The table lists the maximum zone-centre phonon frequencies without LO shift of 13 crystals that contain titanium, calculated with rigid-ion Morse in LAMMPS. Mean atomic masses are taken from the formulas, not from the calculations.

```
crystal	max. phonon at Γ, no LO shift (cm⁻¹)	mean atomic mass (u)
TiO2 (P3_221)	951	26.6
TiO2 (C222_1)	984	26.6
Ba2TiSiO6 (Fm-3m)	775	44.7
SrSc2TiO6 (R32)	839	32.1
SrMgTi2O6 (I-42m)	871	30.4
BaTiAl2O6 (P2_1/m)	844	33.5
BaCaTi2O6 (P4/mmm)	759	36.9
BaSc2TiO6 (R32)	862	37.1
BaSc2TiO6 (Imm2)	872	37.1
SrSc2TiO6 (Imm2)	829	32.1
ZrTiO4 (P2/c)	919	33.8
TiSiO4 (P-3m1)	1113	23.3
TiSi2SnO8 (P3)	1056	29.2
```

Where the maximum zone-centre phonon frequency without LO shift is higher, the mean atomic mass is mostly lower. Compare BaSc2TiO6 (Imm2) and SrSc2TiO6 (Imm2). The maximum zone-centre phonon frequency without LO shift is higher for BaSc2TiO6 (Imm2) (872 cm⁻¹) than for SrSc2TiO6 (Imm2) (829 cm⁻¹), while the mean atomic mass is higher for BaSc2TiO6 (Imm2) (37.1 u) than for SrSc2TiO6 (Imm2) (32.1 u).

Dividing the table by whether the crystals contain barium gives 5 crystals with a mean maximum zone-centre phonon frequency without LO shift of 822 cm⁻¹ and a remainder with a mean of 945 cm⁻¹. The highest maximum zone-centre phonon frequency without LO shift in the table belongs to TiSiO4 (1113 cm⁻¹), the lowest to BaCaTi2O6 (759 cm⁻¹).